**Results for crystals that contain bismuth: mean nearest-neighbour distance and density**

The table lists mean nearest-neighbour distance and density for 10 crystals that contain bismuth, calculated with PET-MAD-S 1.6 in UPET. Mean atomic mass is given for reference and is fixed by the formula of each crystal.

| crystal | mean nearest-neighbour distance (Å) | mean atomic mass (u) | density (g/cm³) |
|---|---|---|---|
| SrLaBi (I4/mmm) | 3.449 | 145 | 6.6 |
| LiTl2Bi (Heusler) | 3.350 | 156 | 9.0 |
| In2Bi3Sb (P-6m2) | 3.249 | 163 | 9.0 |
| BiSbTe3 (R3m) | 3.160 | 143 | 7.3 |
| CsKAgBiBr6 (F-43m) | 3.031 | 97 | 4.5 |
| MgZr2TiBi2 (Immm) | 2.972 | 112 | 8.2 |
| BaCaGa2Bi2 (P2/m) | 2.871 | 122 | 6.5 |
| LiBi (NiAs type) | 2.781 | 108 | 7.8 |
| Sr2Bi2BrClO4 (Amm2) | 2.482 | 77 | 6.2 |
| CuBiSO (P4/nmm) | 2.356 | 80 | 8.3 |

The mean nearest-neighbour distance ranges from 2.356 Å for CuBiSO to 3.449 Å for SrLaBi. A larger mean nearest-neighbour distance mostly goes with a higher mean atomic mass in this table. The tendency does not hold for SrLaBi compared with In2Bi3Sb. With mean nearest-neighbour distance values of 3.449 Å and 3.249 Å, their mean atomic masses are 145 u and 163 u, so the mean atomic mass of SrLaBi is lower.